# Minimum optical phonon frequency and refractive index computed for crystals that contain hydrogen

For 16 crystals that contain hydrogen, the table reports minimum optical phonon frequency and refractive index as obtained from calculations with PBE+D3(BJ). These calculations were carried out in VASP 6.6.1.

| crystal | structure | min. optical phonon at Γ (cm⁻¹) | long-wavelength refractive index |
|---|---|---|---|
| NaHO | P2_1/m | -261.0 | 1.556 |
| Rb2CaH2Cl2 | P4/mmm | 41.4 | 1.589 |
| CaMgH4O4 | C2/m | -327.6 | 1.648 |
| CaH2O2 | P-3m1 | 249.8 | 1.653 |
| KH2N | P4_2/ncm | 47.1 | 1.687 |
| AlHO2 | Pmmn | -367.1 | 1.700 |
| AlHO2 | Cmc2_1 | 228.9 | 1.704 |
| NaH2N | P4_2/ncm | 99.7 | 1.718 |
| MgZnH4O4 | C2/m | 146.2 | 1.732 |
| LiH2N | P-42_1m | 242.9 | 1.737 |
| LiH2N | P4_2/ncm | 137.1 | 1.740 |
| MgCdH4O4 | C2/m | 109.4 | 1.764 |
| AlHO2 | Pnnm | -402.2 | 1.798 |
| SrHBr | P4/nmm | 87.2 | 1.995 |
| SrHI | P4/nmm | 66.9 | 2.124 |
| CaMgHN | I4_1md | 120.2 | 2.470 |

The minimum optical phonon frequency ranges from -402.2 cm⁻¹ for AlHO2 (Pnnm) to 249.8 cm⁻¹ for CaH2O2. No systematic trend links the minimum optical phonon frequency to the refractive index in this set. A mean minimum optical phonon frequency of -180.1 cm⁻¹ is found for the 3 crystals that contain aluminium. The other crystals give a mean of 58.4 cm⁻¹. In the table, a negative phonon frequency denotes an imaginary frequency. Such a frequency shows that the structure is not stable in this form.